## Crystals of space group P3m1: density, volume per atom and band gap

For this table I ran CP2K 2026.2 with LDA on 8 crystals of space group P3m1 and took their density, volume per atom and band gap from the output. I added the mean atomic mass for comparison, but it comes straight from the formula rather than from the calculations. LDA usually gives volumes slightly smaller than measured, and so densities slightly too high.

```
crystal      density (g/cm³)  volume per atom (Å³)  band gap (eV)  mean atomic mass (u)
AgGaS2                  5.59                17.964            0.6                    60
AlBiS3                  4.80                22.968            1.3                    66
Cd5HgTe4Se2             6.27                31.605            0.0                   119
Hg2TeSe                 8.14                31.010            0.0                   152
GaInSbAs                5.71                27.711            0.0                    95
GaIn3Se2S2              5.16                25.584            0.3                    80
Al2BP3                  2.56                17.055            0.9                    26
Ga2AsN                  5.81                16.323            0.0                    57
```

I averaged the band gap separately: 0.7 eV for the 3 crystals that contain sulfur, and 0.2 eV for the rest. I see a general trend: a larger band gap usually comes with a lower density. I'd point out AgGaS2 and GaIn3Se2S2 as a counterexample. AgGaS2 has a band gap of 0.6 eV and GaIn3Se2S2 one of 0.3 eV, while their densities are 5.59 g/cm³ and 5.16 g/cm³, so the density of AgGaS2 is higher.